Minimum direct gaps of crystals of space group Cmcm

The table lists the minimum direct gaps of 8 crystals of space group Cmcm, calculated with LDA in GPAW 26.7.0. The structures are relaxed with PBEsol first and then used as they are. The mean atomic mass does not come from the calculations. It follows directly from the formula.

| crystal | mean atomic mass (u) | minimum direct gap (eV) |
|---|---|---|
| MgSO4 | 20.1 | 5.6 |
| Na2SeO4 | 27.0 | 3.4 |
| MgSeO4 | 27.9 | 3.0 |
| CsAgCl2 | 77.9 | 2.5 |
| MgTeO4 | 36.0 | 1.4 |
| BiCN2F | 53.6 | 1.4 |
| Si | 28.1 | 0.5 |
| CuAgS | 67.8 | 0.3 |

In general, where the minimum direct gap is larger, the mean atomic mass is lower. CsAgCl2 and Si go the other way. CsAgCl2 has the larger minimum direct gap, 2.5 eV against 0.5 eV, and still its mean atomic mass is higher, 77.9 u against 28.1 u. Averaged over the 4 crystals that contain oxygen, the minimum direct gap is 3.3 eV. The other crystals average 1.2 eV.